**Table of crystals of space group I4/mmm with their Fermi velocity and density of states near the Fermi level**

The table lists the Fermi velocity and density of states near the Fermi level of 11 crystals of space group I4/mmm, calculated with PW91 in FLEUR MaX-R8.1. The crystal structures come from an earlier relaxation with PBEsol. Unlike the other columns, the mean atomic mass comes from the formula alone, not from the calculations.

| crystal | mean Fermi velocity (×10⁵ m/s) | DOS within 0.2 eV of the Fermi level (states/eV per atom) | mean atomic mass (u) |
|---|---|---|---|
| Ni3Cu | 2.19 | 1.2 | 59.9 |
| InCo2Ni | 2.26 | 1.3 | 72.8 |
| TaGa2Ni | 2.29 | 1.1 | 94.8 |
| TaNiGe2 | 2.72 | 0.8 | 96.2 |
| VPd3 | 2.98 | 0.8 | 92.6 |
| VPt3 | 3.16 | 0.9 | 159.0 |
| TaAl3 | 3.46 | 0.2 | 65.5 |
| TaNi3 | 4.44 | 0.4 | 89.3 |
| WMo2 | 7.23 | 0.6 | 125.2 |
| Rb | 7.33 | 0.9 | 85.5 |
| MgAg3 | 12.92 | 0.3 | 87.0 |

Of all entries, MgAg3 has the highest Fermi velocity, at 12.92 ×10⁵ m/s, and Ni3Cu the lowest Fermi velocity, at 2.19 ×10⁵ m/s. As a rule, the density of states near the Fermi level is lower where the Fermi velocity is higher. Rb runs against this tendency: its Fermi velocity is higher than that of TaAl3 (7.33 ×10⁵ m/s against 3.46 ×10⁵ m/s), yet its density of states near the Fermi level is higher (0.9 states/eV per atom against 0.2 states/eV per atom). Splitting the table, we find a mean Fermi velocity of 2.78 ×10⁵ m/s for the 5 crystals that contain nickel and of 6.18 ×10⁵ m/s for all others.